The Debye temperature, lattice parameter a, shear modulus and entropy at 298 K of crystals with the Heusler structure

We calculated the Debye temperature, lattice parameter a, shear modulus and entropy at 298 K for 11 crystals with the Heusler structure with PET-OMAD-S in UPET 0.3.1. The results are given in the table.

```
crystal	elastic Debye temperature (K)	a (Å)	shear modulus (GPa)	entropy at 298 K (J/(K·mol of atoms))
Y2ZnHg	223	7.2020	29	46.02
VGaFe2	549	5.6448	118	24.12
Ga2IrRu	370	5.9989	93	33.19
ZrAlNi2	320	6.0545	37	33.77
LiIn2Pd	229	6.5148	26	37.94
Y2ZnCu	275	6.9521	32	43.15
ZrZnIr2	293	6.2637	69	34.75
VAlFe2	635	5.6397	130	20.77
NbWMo2	362	6.3327	91	29.71
VInFe2	422	5.8874	79	27.95
TiAlRu2	470	6.0184	96	25.89
```

- At one end of the range stood Y2ZnHg, with a lattice parameter a of 7.2020 Å, the largest lattice parameter a in the table. At the other end stood VAlFe2, with 5.6397 Å.
- As a rule, though not without exceptions, the crystals with the larger lattice parameter a were those with the lower Debye temperature.
- Comparing Y2ZnCu with LiIn2Pd gave a counterexample. The lattice parameter a of Y2ZnCu, 6.9521 Å, was larger than that of LiIn2Pd, 6.5148 Å, whereas its Debye temperature, 275 K, was higher than the 229 K found for LiIn2Pd.
- The values VAlFe2 5.6397 Å, VGaFe2 5.6448 Å, VInFe2 5.8874 Å showed the lattice parameter a rising at each step as one element was taken further down its group.